# Table of degree of spin polarisation near the Fermi level, maximum atomic spin moment and density of states near the Fermi level for crystals of space group I4/mmm

Calculations with PBE in CP2K give the degree of spin polarisation near the Fermi level, maximum atomic spin moment and density of states near the Fermi level of the 11 crystals of space group I4/mmm listed below. Unlike the other columns, the mean atomic mass comes from the chemical formula, not from the calculations.

| crystal | mean atomic mass (u) | degree of spin polarisation (%) | max. spin moment of an atom (μB) | DOS within 0.2 eV of the Fermi level (states/eV per atom) |
|---|---|---|---|---|
| Fe2PdPt | 103 | 52 | 3.156 | 0.69 |
| BaCo2As2 | 81 | 30 | 0.533 | 0.71 |
| Hf2CrN3 | 75 | 9 | 2.960 | 0.31 |
| SrCo2As2 | 71 | 23 | 0.591 | 0.63 |
| MnNi2Pd | 70 | 54 | 3.885 | 1.24 |
| KMn2As2 | 60 | 45 | 2.378 | 0.66 |
| CaMn2Ge2 | 59 | 32 | 2.746 | 0.52 |
| Na2Ti2Sb2O | 57 | 17 | 0.259 | 0.52 |
| HfCr2CN2 | 54 | 66 | 2.921 | 0.44 |
| Sr2Fe2S2OF2 | 45 | 76 | 3.563 | 0.31 |
| SrCaCr2O4 | 37 | 73 | 3.201 | 0.69 |

As a rule, though not without exceptions, a larger maximum atomic spin moment goes with a higher degree of spin polarisation near the Fermi level in this table. The tendency does not hold for Hf2CrN3 and BaCo2As2. The maximum atomic spin moment of Hf2CrN3 is larger (2.960 μB against 0.533 μB), but its degree of spin polarisation near the Fermi level is lower (9 % against 30 %).